For 17 crystals that contain niobium, the table gives the formation energy and mean nearest-neighbour distance as PBE calculations in CP2K yield them. Unlike the other columns, the mean atomic mass needs no calculation, since the formula fixes it.

```
crystal     structure  formation energy (eV/atom)  mean nearest-neighbour distance (Å)  mean atomic mass (u)
Ta3NbC4          Cmmm                     -0.6885                                 2.22                    85
TiNbMo2       Heusler                     -0.0986                                 2.77                    83
Ta2NbVN4         Amm2                     -1.2116                                 2.18                    70
NbGaCo2        P4/mmm                     -0.1610                                 2.55                    70
NbCo6Mo         P-6m2                     -0.0805                                 2.50                    68
NbAlPb2O6        I4mm                     -2.0891                                 2.13                    63
ZrNbSi2          Immm                     -0.4555                                 2.66                    60
HfTiNb2N4        P2/m                     -1.4704                                 2.18                    59
Nb4C3             R3m                     -0.5482                                 2.21                    58
Li3NbTe2S2       Cmm2                     -0.9705                                 2.46                    54
Sr4NbAsO8        C2/m                     -2.4872                                 2.17                    46
NbSi3Ge2C2       P3m1                      0.1548                                 2.13                    43
YNbO4            P2/c                     -3.1692                                 1.98                    41
Ti3Nb2N5         R-3m                     -1.5027                                 2.14                    40
LiNbN2           R-3m                     -0.9340                                 2.16                    32
NaLiNb2O6          R3                     -2.5046                                 1.98                    31
NbSiO4          I-4m2                     -2.3068                                 1.84                    31
```

The formation energy ranges from -3.1692 eV/atom for YNbO4 to 0.1548 eV/atom for NbSi3Ge2C2. On the whole, the mean nearest-neighbour distance grows with the formation energy: where the formation energy is higher, the mean nearest-neighbour distance is mostly larger too. Compare NbSi3Ge2C2 with Li3NbTe2S2: the formation energy of NbSi3Ge2C2, 0.1548 eV/atom, exceeds that of Li3NbTe2S2, -0.9705 eV/atom, yet the mean nearest-neighbour distance of NbSi3Ge2C2, 2.13 Å, is smaller than the 2.46 Å of Li3NbTe2S2.